# Crystals of space group P-3c1 that contain oxygen: calculated lattice parameter c and volume per atom

The table lists the lattice parameter c and volume per atom of 9 crystals of space group P-3c1 that contain oxygen, calculated with PBE+U in VASP 6.6.1. Mean atomic masses are taken from the chemical formula rather than from the calculations.

| crystal | mean atomic mass (u) | c (Å) | volume per atom (Å³) |
|---|---|---|---|
| Nb2Mn4O9 | 37 | 14.517 | 12.18 |
| V2Zn4O9 | 34 | 13.856 | 10.59 |
| Mg2Nb2Ni2O9 | 33 | 14.108 | 11.02 |
| ScMn3In2O9 | 39 | 11.505 | 11.91 |
| Ta2Cd2Ni2O9 | 57 | 14.917 | 12.30 |
| Ta2Mn4O9 | 48 | 14.519 | 12.14 |
| Ta2V2Mn2O9 | 48 | 14.400 | 11.95 |
| Ba2PrMn3O9 | 48 | 13.632 | 12.41 |
| V2Mn4O9 | 31 | 14.041 | 11.20 |

Ba2PrMn3O9 has the largest volume per atom in the table, at 12.41 Å³, while V2Zn4O9 has the smallest, at 10.59 Å³. The mean atomic mass and the volume per atom tend to go up and down together across the table. The tendency does not hold for Nb2Mn4O9 and Ta2V2Mn2O9. Although Nb2Mn4O9 has a larger volume per atom (12.18 Å³, against 11.95 Å³ for Ta2V2Mn2O9), its mean atomic mass of 37 u is lower than the 48 u of Ta2V2Mn2O9. The volume per atom shows no steady trend through V2Mn4O9 11.20 Å³, Nb2Mn4O9 12.18 Å³, Ta2Mn4O9 12.14 Å³, where a single element is exchanged for the next one down the group.